### Point defects in crystals that contain carbon: change in volume per atom, distance to the site's neighbours and maximum gap near the Fermi level

The table lists change in volume per atom, distance to the site's neighbours and maximum gap near the Fermi level for 6 point defects in crystals that contain carbon. All values were calculated with r2SCAN in VASP 6.6.1.

```
crystal,crystal structure,defect,change in volume (%),mean distance to neighbours (Å),max. gap near the Fermi level (eV)
GeC,zinc blende,12.5% P,7.641,2.252,0.46
TiSiC2,P3m1,"P-doped, cell of 48 atoms",2.161,2.301,0.72
SnC,P6_3mc,"B-doped, cell of 32 atoms",0.902,2.213,0.80
ZrC,P6_3mc,"Al-doped, cell of 36 atoms",-1.376,2.099,0.92
HfSiC2,P6_3mc,6.25% N,-0.826,2.002,1.16
SiC,wurtzite,"O-doped, cell of 36 atoms",0.671,2.006,1.25
```

Mostly, the change in volume per atom is smaller in crystals whose maximum gap near the Fermi level is larger. The tendency does not always hold. For O-doped SiC, the maximum gap near the Fermi level is larger than for Al-doped ZrC (1.25 eV against 0.92 eV), and still its change in volume per atom is larger (0.671 % against -1.376 %). The change in volume per atom ranges from -1.376 % for Al-doped ZrC to 7.641 % for GeC with 12.5% P.